The table below lists the minimum optical phonon frequency, transverse speed of sound and shear modulus of 7 crystals of space group Pmm2, as calculated with PET-OMat-S in UPET.

| crystal | min. optical phonon at Γ (cm⁻¹) | transverse speed of sound (km/s) | shear modulus (GPa) |
|---|---|---|---|
| CuAg2Sn | 48 | 1.45 | 19.31 |
| AgIrW2 | 74 | 2.41 | 102.80 |
| AgPtW2 | 48 | 1.80 | 56.57 |
| Ru5Mo3 | 89 | 3.15 | 112.75 |
| TaWCN | 171 | 4.05 | 246.75 |
| NiIrSi2 | 117 | 2.93 | 85.38 |
| Mg2Hg2Te3S | 19 | 1.58 | 13.79 |

- The minimum optical phonon frequency ranges from 19 cm⁻¹ for Mg2Hg2Te3S to 171 cm⁻¹ for TaWCN.
- In general, a higher transverse speed of sound goes together with a higher minimum optical phonon frequency in this set, although the relation is not strict.
- One departure from this pattern concerns Ru5Mo3 and NiIrSi2. The transverse speed of sound of Ru5Mo3 is higher (3.15 km/s against 2.93 km/s), while its minimum optical phonon frequency is lower (89 cm⁻¹ against 117 cm⁻¹).